For 9 crystals of space group I-4m2, PBEsol calculations in Quantum ESPRESSO 7.5 yield the formation energy and volume per atom shown in the table.

```
crystal,formation energy (eV/atom),volume per atom (Å³)
Cd3Te2Se,-0.4191,32.232
ZnPb2SeS2,-0.3881,28.986
CsLiAu2Cl6,-0.9123,27.665
BaSrSi4,-0.4123,23.319
Ga2InP3,-0.3205,21.794
BaGaCuP2,-0.6251,19.708
B8Sb4As3P,0.1981,15.375
Ag2PdSnO4,-0.5069,12.647
LaTaSi2O8,-2.9292,11.689
```

The volume per atom ranges from 11.689 Å³ for LaTaSi2O8 up to 32.232 Å³ for Cd3Te2Se. Across the table, the volume per atom and the formation energy vary without a clear connection.